Table of Debye temperature, Poisson's ratio and mean nearest-neighbour distance for crystals of space group Cmmm

Here is a table of 13 crystals of space group Cmmm with their Debye temperature, Poisson's ratio and mean nearest-neighbour distance, all calculated with PET-MAD-S 1.6 in UPET 0.3.1.

| crystal | elastic Debye temperature (K) | Poisson's ratio | mean nearest-neighbour distance (Å) |
|---|---|---|---|
| TaNbMo4 | 369.9 | 0.2817 | 2.7436 |
| Hf3TiN4 | 501.6 | 0.2516 | 2.2236 |
| Sc7InN8 | 809.0 | 0.1902 | 2.2283 |
| Ti2NbMoN4 | 607.0 | 0.3228 | 2.1445 |
| VInS2O2 | 417.9 | 0.3397 | 2.0624 |
| YSc4InN6 | 723.8 | 0.1990 | 2.2150 |
| La3Pb7 | 131.8 | 0.3228 | 3.3560 |
| BiVO4 | 436.5 | 0.3154 | 1.9425 |
| TaSi | 375.1 | 0.2760 | 2.5731 |
| Si4CN3 | 847.2 | 0.2879 | 2.0630 |
| VMoGe4 | 539.9 | 0.1544 | 2.6562 |
| NbMo3 | 384.3 | 0.2828 | 2.7272 |
| InAg2Sn | 151.0 | 0.3952 | 3.0874 |

Si4CN3 has the highest Debye temperature, at 847.2 K, while La3Pb7 has the lowest, at 131.8 K. If you compare Debye temperatures and mean nearest-neighbour distances, the crystals with the higher Debye temperatures mostly have the smaller mean nearest-neighbour distances. Sc7InN8 goes against this. Its Debye temperature is higher than that of VInS2O2 (809.0 K against 417.9 K), yet its mean nearest-neighbour distance is larger (2.2283 Å against 2.0624 Å). The 5 crystals that contain nitrogen have a mean Debye temperature of 697.7 K, while the rest average 350.8 K.